### Calculated lattice parameter a, band gap and lattice parameter b of crystals of space group Fddd that contain selenium

The table below lists the lattice parameter a, band gap and lattice parameter b of 6 crystals of space group Fddd that contain selenium, as calculated with r2SCAN in the unnamed code.

| crystal | a (Å) | band gap (eV) | b (Å) |
|---|---|---|---|
| Na2SeO4 | 6.0898 | 4.378 | 10.0877 |
| Ag2SeO4 | 5.8169 | 0.910 | 11.0622 |
| K2Li2GeSe4 | 6.5600 | 1.917 | 13.6488 |
| K2Au2GeSe4 | 6.4306 | 1.695 | 13.7543 |
| K2Ag2GeSe4 | 6.6655 | 1.552 | 13.8767 |
| K2Na2GeSe4 | 7.2909 | 2.036 | 14.2729 |

The lattice parameter a ranges from 5.8169 Å for Ag2SeO4 to 7.2909 Å for K2Na2GeSe4. As a rule, those crystals whose lattice parameter b is larger also have a lattice parameter a that is larger. Not every pair follows the trend. Ag2SeO4, whose lattice parameter b is larger than that of Na2SeO4 (11.0622 Å versus 10.0877 Å), has a lattice parameter a of 5.8169 Å, which is smaller than the 6.0898 Å found for Na2SeO4.